The mean nearest-neighbour distance and band gap of 9 crystals that contain rubidium follow. They were calculated with GPAW, using PBEsol. The mean atomic mass is taken directly from the formula.

```
crystal             mean nearest-neighbour distance (Å)  mean atomic mass (u)  band gap (eV)
CsRbCl2 (P-3m1)                                   3.324                    72          4.891
Rb2PtI6 (Fm-3m)                                   2.960                   125          0.197
Cs3RbO2 (R-3m)                                    2.780                    86          0.709
CsRbPdBr5Cl (Imm2)                                2.705                    84          0.453
RbZr2PCl6 (P4/mmm)                                2.675                    51          0.000
Rb2MoCl6 (Fm-3m)                                  2.619                    53          0.000
Rb2KNaS6 (Cm)                                     2.516                    43          1.237
RbNaTa4O12 (F-43m)                                2.114                    57          0.000
RbKAlGaH8 (P2/m)                                  1.902                    19          0.745
```

The largest mean nearest-neighbour distance belongs to CsRbCl2, at 3.324 Å. The smallest mean nearest-neighbour distance belongs to RbKAlGaH8, at 1.902 Å. There is a positive tendency. Where the mean atomic mass is higher, the mean nearest-neighbour distance is mostly larger too. An exception: Cs3RbO2 has a higher mean atomic mass than CsRbCl2 (86 u against 72 u). Its mean nearest-neighbour distance is smaller all the same (2.780 Å against 3.324 Å).

With PBEsol, band gaps usually come out too small. Some of these crystals exist only as calculations. Whether all of them can be made is not shown here.